The table below collects the change in volume per atom and distance to the site's neighbours of 8 point defects in crystals that contain antimony, all of them calculated with PBE+D3(BJ) in VASP.

```
crystal      crystal structure                      defect  change in volume (%)  mean distance to neighbours (Å)
BiSbTe2Se                 P2/m                       25% I                 2.817                            3.219
GaSbTe3                    R3m                      25% Pb                 3.314                            3.096
In2Sb2Te5Se                 Cm                      10% Bi                −0.161                            3.034
Sb4Te3Se3                   P1  Bi-doped, cell of 30 atoms                −0.659                            3.092
BiSb3Te4Se2                 Cm  Sn-doped, cell of 30 atoms                −0.302                            3.072
Sb2Te3                    R-3m                    4.76% As                −0.857                            2.958
InSbTe3                    R3m                    8.33% Br                 0.871                            3.031
Bi2Sb4Te9                  P-1   I-doped, cell of 30 atoms                 0.921                            3.224
```

The distance to the site's neighbours and the change in volume per atom tend to go together: where the distance to the site's neighbours is larger, the change in volume per atom is mostly larger as well. A departure from this tendency is seen for Bi-doped Sb4Te3Se3 and InSbTe3 with 8.33% Br. Of the two, Bi-doped Sb4Te3Se3 has the larger distance to the site's neighbours, 3.092 Å compared with 3.031 Å, whereas its change in volume per atom, −0.659 %, is smaller than the 0.871 % of InSbTe3 with 8.33% Br. The comparison of I-doped Bi2Sb4Te9 with GaSbTe3 with 25% Pb also runs against the trend. With a distance to the site's neighbours of 3.224 Å, I-doped Bi2Sb4Te9 exceeds the 3.096 Å of GaSbTe3 with 25% Pb and thus has the larger distance to the site's neighbours, but its change in volume per atom (0.921 %) is smaller than the value of 3.314 % obtained for GaSbTe3 with 25% Pb. With respect to distance to the site's neighbours, BiSbTe2Se with 25% I and I-doped Bi2Sb4Te9 are almost alike, at 3.219 Å and 3.224 Å, yet the change in volume per atom is 2.817 % for the one and 0.921 % for the other. Of the crystals listed, GaSbTe3 with 25% Pb has the largest change in volume per atom, 3.314 %, and Sb2Te3 with 4.76% As the smallest, at −0.857 %.